## Poisson's ratio, volume per atom and Young's modulus across crystals that contain niobium

Listed here are 9 crystals that contain niobium together with their Poisson's ratio, volume per atom and Young's modulus, each obtained from a PET-OMat-S calculation in UPET.

| crystal | structure | Poisson's ratio | volume per atom (Å³) | Young's modulus (GPa) |
|---|---|---|---|---|
| TaNbN2 | Pbcm | 0.2760 | 10.8 | 452 |
| HfTi2Nb2C2N3 | Imm2 | 0.2639 | 10.9 | 377 |
| Ti3NbN4 | P4/mmm | 0.2813 | 10.0 | 360 |
| NbAlRu2 | Heusler | 0.2838 | 14.9 | 291 |
| NbRu3Si2 | P4/mmm | 0.3375 | 13.7 | 229 |
| NbCo2Ni | Pmm2 | 0.2979 | 12.5 | 217 |
| Nb3AlPtMo3 | Pmm2 | 0.3237 | 16.6 | 204 |
| NbVNi4 | Pmmn | 0.3326 | 12.3 | 196 |
| Nb2MnGe | Ama2 | 0.3127 | 15.5 | 195 |

Sorting the table by volume per atom shows the Young's modulus changing in the opposite direction in most cases, if not in all. Among the crystals that break the pattern are NbAlRu2 and NbVNi4, where a larger volume per atom for NbAlRu2 (14.9 Å³ against 12.3 Å³) goes with a higher Young's modulus (291 GPa against 196 GPa). A mean volume per atom of 10.6 Å³ is found for the 3 crystals that contain nitrogen, compared with 14.2 Å³ for all other entries. No crystal here exceeds Nb3AlPtMo3 in volume per atom, and none falls below Ti3NbN4, whose value of 10.0 Å³ compares with 16.6 Å³ for Nb3AlPtMo3.